The following 11 crystals of space group P-62m are listed with their mean nearest-neighbour distance and elastic constant C12, as calculated in the unnamed plane-wave code with r2SCAN.

```
crystal      mean nearest-neighbour distance (Å)  C12 (GPa)
BaCl2                                       3.16      30.65
Mg3ZnIn2                                    2.98      37.65
YMgAg                                       2.92      47.87
YAgGe                                       2.81      49.37
Zr12MnNiTe4                                 2.81      86.26
YAgSi                                       2.78      50.76
ThCs2F6                                     2.49      36.49
Fe6Ge2B                                     2.26     125.67
Fe6Ge2C                                     2.25     163.92
TaC                                         2.16     260.71
Ta2VN3                                      2.00     228.89
```

Mean nearest-neighbour distance and elastic constant C12 tend to move in opposite directions: where mean nearest-neighbour distance is larger, elastic constant C12 is mostly lower. YAgGe and ThCs2F6 depart from this. The mean nearest-neighbour distance of YAgGe is larger (2.81 Å against 2.49 Å), but its elastic constant C12 is higher (49.37 GPa against 36.49 GPa). The highest elastic constant C12 belongs to TaC, at 260.71 GPa. The lowest belongs to BaCl2, at 30.65 GPa.